## Computed values of distance to the site's neighbours and change in volume per atom for point defects in crystals that contain oxygen

The table lists the distance to the site's neighbours and change in volume per atom of 9 point defects in crystals that contain oxygen, calculated with MACE-MPA-0 in MACE 0.3.16.

```
crystal    crystal structure                      defect  mean distance to neighbours (Å)  change in volume (%)
HfSi3O8                 C2/m                     6.25% N                            1.772                  0.98
AlCuSnO4                Imma                     4.17% N                            1.908                 -0.36
Ir3RuO8                 Cmmm  Ta-doped, cell of 24 atoms                            2.000                  1.39
Bi2SeO2               I4/mmm                    6.25% Ru                            2.011                 -1.45
ZnSnO2                    Pm                     6.25% N                            2.053                 -1.03
HfAl2CdO6              P-3m1  Cu-doped, cell of 40 atoms                            2.158                 -2.12
LuAl3O6                   R3  In-doped, cell of 40 atoms                            2.201                 -0.14
AlIn3O6                   R3  Hg-doped, cell of 40 atoms                            2.426                  0.84
SrSiO3      cubic perovskite   K-doped, cell of 40 atoms                            2.640                  0.04
```

K-doped SrSiO3 has the largest distance to the site's neighbours in the table, 2.640 Å. The smallest value, 1.772 Å, belongs to HfSi3O8 with 6.25% N. Among the crystals listed, the change in volume per atom gives no clear indication of the distance to the site's neighbours.